We run MACE-MPA-0+D3(BJ) calculations in MACE 0.3.16 on 10 crystals that contain silver and collect their shear modulus, elastic constant C13 and Debye temperature in the table below. Unlike the other columns, the mean atomic mass follows from the formula rather than from the calculations.

```
crystal,mean atomic mass (u),shear modulus (GPa),C13 (GPa),elastic Debye temperature (K)
InAgPt3O8 (R3m),72,30,81,259.6
InAgSe2 (P-4m2),95,8,44,136.0
Ca3Ag3As2P (P-62m),69,42,50,331.5
ScAgPt3O8 (R3m),67,30,101,269.1
Cu3AgO2 (R-3m),55,5,83,129.3
AlAgTe2 (P3m1),98,8,42,132.4
AgH (wurtzite),54,27,80,272.1
AlCd2AgTe4 (I-42m),109,12,38,155.3
CdAg2SiTe4 (I-42m),108,11,39,144.6
CuAgCl2 (P4/mmm),61,8,52,153.2
```

Elastic constant C13 and mean atomic mass tend to pull in opposite directions here: a higher elastic constant C13 usually comes with a lower mean atomic mass. Take ScAgPt3O8 and AgH. The elastic constant C13 of ScAgPt3O8 is higher, 101 GPa against 80 GPa, but its mean atomic mass, 67 u, is higher than that of AgH, 54 u. Another pair that doesn't fit is InAgPt3O8 and CuAgCl2. If you put their numbers side by side, the elastic constant C13 is 81 GPa for InAgPt3O8 and 52 GPa for CuAgCl2, so InAgPt3O8 has the higher elastic constant C13. The mean atomic mass, though, is 72 u for InAgPt3O8 and 61 u for CuAgCl2, which makes it higher for InAgPt3O8. ScAgPt3O8 has the highest elastic constant C13 in the table, 101 GPa, and AlCd2AgTe4 has the lowest, 38 GPa. Group the 3 crystals that contain oxygen together, and their mean elastic constant C13 comes to 88 GPa. The rest come to 49 GPa.